### Calculated maximum atomic spin moment and maximum shift of a host atom of hydrogen interstitials

Listed below are 9 hydrogen interstitials together with their maximum atomic spin moment and maximum shift of a host atom. These quantities were computed at the PBEsol level, and VASP 6.6.1 was used for all calculations.

| crystal | crystal structure | defect | max. spin moment of an atom (μB) | max. shift of a host atom (Å) |
|---|---|---|---|---|
| CaCoSi2O6 | C2/c | H interstitial, cell of 41 atoms | 2.5 | 0.26 |
| HfTiO4 | P2_1/m | H interstitial, cell of 25 atoms | 0.5 | 0.43 |
| LiBO2 | I-42d | H interstitial, cell of 33 atoms | 0.3 | 0.19 |
| BaTiO3 | P4mm | H interstitial, cell of 41 atoms | 0.3 | 0.16 |
| Li3SbS3 | R-3 | H interstitial, cell of 29 atoms | 0.3 | 0.43 |
| LaYH2O4 | Pm | H interstitial, cell of 33 atoms | 0.3 | 0.15 |
| TiZn2O4 | P4_322 | H interstitial, cell of 29 atoms | 0.2 | 0.34 |
| ZnBeSe2 | R3m | H interstitial, cell of 29 atoms | 0.2 | 0.14 |
| ZnS | zinc blende | H interstitial, cell of 33 atoms | 0.2 | 0.58 |

For the crystals in the table, the maximum shift of a host atom gives no clear indication of the maximum atomic spin moment. Of all entries, the H interstitial in ZnS shows the largest maximum shift of a host atom (0.58 Å) and the H interstitial in ZnBeSe2 the smallest (0.14 Å).